Crystals of space group Cm compared by band gap and formation energy

The table below lists the band gap and formation energy of 15 crystals of space group Cm, as calculated with LDA in CP2K 2026.2. Of the quantities listed, only the mean atomic mass is independent of the calculations, since it is fixed by the formula.

```
crystal,mean atomic mass (u),band gap (eV),formation energy (eV/atom)
CdCu5O6,43.84,0.00,-0.64
Ge2BiSbTeSe4,102.16,0.00,-0.15
Al8Si3C3,24.01,0.00,0.18
Si5GePbC5,40.03,0.00,0.38
SiC,20.05,0.00,0.45
Ti5GeSnC5,40.89,0.00,-0.20
ZnHg3Te2Se2,135.04,0.00,-0.24
Tl5BiSb4,171.79,0.00,0.16
GaIn4BSb6,105.86,0.00,0.08
GaIn4BAs3P3,71.46,0.23,-0.13
Sn3Se4S2,81.79,0.37,-0.37
AlGa2InP4,50.64,1.18,-0.40
Al3GaS6,34.30,1.59,-1.12
YScGaN3,40.93,1.81,-1.52
Mg3ZnO4,25.29,2.39,-2.46
```

Within this set, the highest formation energy belongs to SiC (0.45 eV/atom), while the lowest formation energy is found for Mg3ZnO4 (−2.46 eV/atom). As a rule, though with some exceptions, the crystals with a larger band gap are those with a lower formation energy. GaIn4BAs3P3 departs from this tendency. Its band gap is larger than that of CdCu5O6 (0.23 eV against 0.00 eV), yet its formation energy is higher (−0.13 eV/atom against −0.64 eV/atom). A mean formation energy of 0.34 eV/atom is found for the 3 crystals that contain silicon, as against −0.58 eV/atom for the rest of the table.